## Surface energy, electron affinity, ionisation energy and minimum direct gap across films with (11-20) faces that contain bromine

Below are the surface energy, electron affinity, ionisation energy and minimum direct gap of 11 films with (11-20) faces that contain bromine. None of these numbers are measured. They come from PBE calculations done in VASP 6.6.1.

```
crystal             crystal structure    film  surface energy (J/m²)  electron affinity (eV)  ionisation energy (eV)  minimum direct gap (eV)
Ag2BrCl(11-20)                   R-3m   8.1 Å                   0.23                    4.63                   5.779                    1.151
GaCuAsBr(11-20)                   R3m   6.1 Å                   0.31                    4.27                   5.286                    1.077
Cs3HBr2(11-20)                  P-6m2   7.3 Å                   0.14                    1.27                   3.487                    2.224
Hg2PBr(11-20)                     R3m   6.5 Å                   0.04                    3.93                   5.759                    1.838
CsKBr2(11-20)                    R-3m   7.5 Å                   0.18                    1.70                   5.228                    3.524
Cu3Ag2BrCl4(11-20)                R3m   5.9 Å                  -0.06                    4.17                   5.521                    1.432
CuAgBr2(11-20)                   P3m1   6.3 Å                  -0.01                    3.92                   5.551                    1.635
Li4BrCl3(11-20)                  R-3m   5.6 Å                   0.32                    1.91                   6.148                    4.239
KBrO3(11-20)                      R3m  15.1 Å                   0.12                    2.27                   6.431                    4.156
BaYbPBr(11-20)                    R3m   4.4 Å                   0.48                    2.11                   3.393                    1.287
Mg2PBr(11-20)                     R3m  12.7 Å                   0.34                    4.11                   5.099                    1.012
```

The largest electron affinity in the table belongs to Ag2BrCl(11-20) (4.63 eV), and the smallest to Cs3HBr2(11-20) (1.27 eV). If you compare minimum direct gaps and electron affinities, the crystals with the larger minimum direct gaps mostly have the smaller electron affinities.

Hg2PBr(11-20) goes against this. Its minimum direct gap is larger than that of BaYbPBr(11-20) (1.838 eV against 1.287 eV), yet its electron affinity is larger (3.93 eV against 2.11 eV). Mg2PBr(11-20) and Ag2BrCl(11-20) break the pattern as well. Although Ag2BrCl(11-20) has the larger minimum direct gap (1.151 eV, compared with 1.012 eV for Mg2PBr(11-20)), its electron affinity of 4.63 eV is larger than the 4.11 eV of Mg2PBr(11-20).